**Computed minimum optical phonon frequency, maximum zone-centre phonon frequency without LO shift and volume per atom for a set of crystals of space group R-3m that contain phosphorus**

For 12 crystals of space group R-3m that contain phosphorus, the minimum optical phonon frequency, maximum zone-centre phonon frequency without LO shift and volume per atom were calculated with PBE using the unnamed code, and the results are collected in the following table.

```
crystal	min. optical phonon at Γ (cm⁻¹)	max. phonon at Γ, no LO shift (cm⁻¹)	volume per atom (Å³)
B6P	328.00	1040.27	8.78
BP	202.33	830.47	11.81
Sc5PN4	110.42	588.82	12.69
Al2AsP	130.20	316.07	17.44
Li4CdP2	56.19	403.59	19.19
MgGa2P2	85.41	308.74	19.77
GaP	72.20	445.43	21.02
AlP	89.37	452.18	21.49
SnP3	71.14	390.64	21.63
La2PN	-112.69	346.31	22.84
In2SbP	69.42	165.39	25.04
Cs4PBr	29.65	169.03	54.33
```

Of the crystals listed, B6P has the highest maximum zone-centre phonon frequency without LO shift (1040.27 cm⁻¹), while the lowest maximum zone-centre phonon frequency without LO shift belongs to In2SbP (165.39 cm⁻¹). In these crystals, a larger volume per atom generally goes along with a lower maximum zone-centre phonon frequency without LO shift. The trend does not hold for every pair. For AlP the volume per atom is 21.49 Å³, larger than the 17.44 Å³ of Al2AsP, but the maximum zone-centre phonon frequency without LO shift of AlP is 452.18 cm⁻¹, which is higher than the 316.07 cm⁻¹ found for Al2AsP. SnP3 and MgGa2P2 also go against the tendency. Although the volume per atom of SnP3 is larger (21.63 Å³ compared with 19.77 Å³ for MgGa2P2), its maximum zone-centre phonon frequency without LO shift of 390.64 cm⁻¹ is higher than the 308.74 cm⁻¹ found for MgGa2P2. A steady fall of the maximum zone-centre phonon frequency without LO shift is seen in BP 830.47 cm⁻¹, AlP 452.18 cm⁻¹, GaP 445.43 cm⁻¹, a series whose members differ only in one element taken from successive rows of the same group.

It is worth reading the phonon table with one convention in mind. Imaginary frequencies are listed as negative numbers, and a structure that has one is not stable in this form.